### Crystals of two elements: calculated shear modulus, Debye temperature, longitudinal speed of sound and volume per atom

The table below lists the shear modulus, Debye temperature, longitudinal speed of sound and volume per atom of 10 crystals of two elements, calculated with PET-MAD-S 1.6 in UPET.

```json
[
  {"crystal": "SiC (P6_3mc)", "shear modulus (GPa)": 172.11, "elastic Debye temperature (K)": 1099.6, "longitudinal speed of sound (km/s)": 11.62, "volume per atom (Å³)": 10.36},
  {"crystal": "HfC (rock salt)", "shear modulus (GPa)": 176.47, "elastic Debye temperature (K)": 528.0, "longitudinal speed of sound (km/s)": 6.00, "volume per atom (Å³)": 12.50},
  {"crystal": "GeO2 (P3_121)", "shear modulus (GPa)": 26.21, "elastic Debye temperature (K)": 342.9, "longitudinal speed of sound (km/s)": 4.18, "volume per atom (Å³)": 13.68},
  {"crystal": "Ag2Pt3 (C2/m)", "shear modulus (GPa)": 40.34, "elastic Debye temperature (K)": 207.9, "longitudinal speed of sound (km/s)": 3.52, "volume per atom (Å³)": 16.11},
  {"crystal": "TaW3 (Fm-3m)", "shear modulus (GPa)": 107.57, "elastic Debye temperature (K)": 314.5, "longitudinal speed of sound (km/s)": 4.37, "volume per atom (Å³)": 16.37},
  {"crystal": "NaPd2 (P6_3/mmc)", "shear modulus (GPa)": 35.59, "elastic Debye temperature (K)": 281.0, "longitudinal speed of sound (km/s)": 4.24, "volume per atom (Å³)": 17.75},
  {"crystal": "InTe (rock salt)", "shear modulus (GPa)": 14.83, "elastic Debye temperature (K)": 160.2, "longitudinal speed of sound (km/s)": 3.01, "volume per atom (Å³)": 30.31},
  {"crystal": "CdTe (P6_422)", "shear modulus (GPa)": 16.55, "elastic Debye temperature (K)": 170.9, "longitudinal speed of sound (km/s)": 3.20, "volume per atom (Å³)": 31.37},
  {"crystal": "LaMg (CsCl type)", "shear modulus (GPa)": 16.34, "elastic Debye temperature (K)": 205.0, "longitudinal speed of sound (km/s)": 3.58, "volume per atom (Å³)": 31.58},
  {"crystal": "BaBi2 (P6/mmm)", "shear modulus (GPa)": 9.37, "elastic Debye temperature (K)": 108.1, "longitudinal speed of sound (km/s)": 2.29, "volume per atom (Å³)": 40.11}
]
```

The longitudinal speed of sound and the Debye temperature tend to rise together: where the longitudinal speed of sound is higher, the Debye temperature is mostly higher too. TaW3 and GeO2 run against this tendency. TaW3 has the higher longitudinal speed of sound of the two (4.37 km/s and 4.18 km/s), while its Debye temperature is lower (314.5 K and 342.9 K).